This table lists the band gaps of 6 crystals of three elements. The values were calculated with HSE06 in VASP. The structures used here come from an earlier relaxation with PBEsol. Unlike the other values, the mean atomic mass is not a result of the calculations. It is taken from the formula.

| crystal | mean atomic mass (u) | band gap (eV) |
|---|---|---|
| SrPb3Te4 (Pm-3m) | 152 | 1.3 |
| Zr3Hf3N8 (R-3m) | 66 | 1.7 |
| Sr4SeS3 (Pm-3m) | 66 | 3.3 |
| AlBiO3 (R3m) | 57 | 3.8 |
| ZrTiO4 (Pnc2) | 34 | 4.8 |
| CsAlO2 (Fd-3m) | 48 | 6.2 |

Among these crystals, the band gap is largest for CsAlO2, with 6.2 eV. It is smallest for SrPb3Te4, with 1.3 eV. When the band gap is larger, the mean atomic mass is usually lower.

The trend does not hold for CsAlO2 and ZrTiO4. CsAlO2 has a band gap of 6.2 eV, while ZrTiO4 has 4.8 eV. However, CsAlO2 has a mean atomic mass of 48 u, which is higher than the 34 u of ZrTiO4. I split the table into two groups. The 3 crystals that contain oxygen have a mean band gap of 4.9 eV. For the rest, the mean is 2.1 eV.